Table: formation energy and effective electron mass of crystals of three elements

Calculated formation energy and effective electron mass for 8 crystals of three elements are tabulated here. Method: r2SCAN, program: the unnamed code. Mean atomic mass comes from the formula alone, not from the calculations.

| crystal | structure | formation energy (eV/atom) | mean atomic mass (u) | electron mass (mₑ) |
|---|---|---|---|---|
| Al3Ga4Sb7 | R3m | -0.2431 | 86.58 | 0.052 |
| In2MoO6 | P4_2/mnm | -1.8933 | 46.84 | 0.649 |
| CaLa2Te4 | I-42d | -1.8709 | 118.33 | 0.511 |
| Si3GeO8 | C2 | -2.6919 | 23.74 | 0.570 |
| ScGa3O6 | R-3 | -2.4816 | 35.01 | 0.316 |
| Mg4Se3S5 | P1 | -0.9516 | 41.20 | 0.265 |
| LiNbO2 | P6_3/mmc | -2.6095 | 32.96 | 1.670 |
| Tl4Se3S | Fmm2 | -0.3651 | 135.81 | 0.244 |

- The effective electron mass ranges from 0.052 mₑ for Al3Ga4Sb7 to 1.670 mₑ for LiNbO2.
- As a rule, though not without exceptions, a crystal with a higher formation energy has a smaller effective electron mass.
- In2MoO6 and Si3GeO8 run against this: In2MoO6 has the higher formation energy (-1.8933 eV/atom against -2.6919 eV/atom), yet its effective electron mass is larger, 0.649 mₑ against 0.570 mₑ.